# Results for crystals that contain indium: minimum direct gap, effective electron mass and effective hole mass

What follows is a table of 6 crystals that contain indium together with their minimum direct gap, effective electron mass and effective hole mass, each value calculated with PBEsol+D3(BJ) in GPAW.

```json
[
  {"crystal": "AlInCu2O4", "structure": "P2/m", "minimum direct gap (eV)": 1.22, "electron mass (mₑ)": 0.6, "hole mass (mₑ)": 1.10},
  {"crystal": "InHF2", "structure": "P4/mmm", "minimum direct gap (eV)": 2.22, "electron mass (mₑ)": 0.3, "hole mass (mₑ)": 0.56},
  {"crystal": "GaInS2", "structure": "P-6m2", "minimum direct gap (eV)": 0.99, "electron mass (mₑ)": 0.1, "hole mass (mₑ)": 0.28},
  {"crystal": "GaInS2", "structure": "R3m", "minimum direct gap (eV)": 0.97, "electron mass (mₑ)": 0.1, "hole mass (mₑ)": 0.27},
  {"crystal": "Ga2InP3", "structure": "P3m1", "minimum direct gap (eV)": 1.06, "electron mass (mₑ)": 0.1, "hole mass (mₑ)": 0.20},
  {"crystal": "AlIn2AsP2", "structure": "P3m1", "minimum direct gap (eV)": 0.78, "electron mass (mₑ)": 0.1, "hole mass (mₑ)": 0.16}
]
```

Looking at the minimum direct gap column, InHF2 stands at the top with 2.22 eV, whereas AlIn2AsP2, at 0.78 eV, has the smallest minimum direct gap of the table. In general, a larger effective electron mass goes along with a larger minimum direct gap in these crystals, with some exceptions. The tendency does not hold for AlInCu2O4 and InHF2. Here the crystal with the larger effective electron mass is AlInCu2O4 (0.6 mₑ against 0.3 mₑ), but the minimum direct gap of AlInCu2O4 (1.22 eV) is smaller than that of InHF2 (2.22 eV).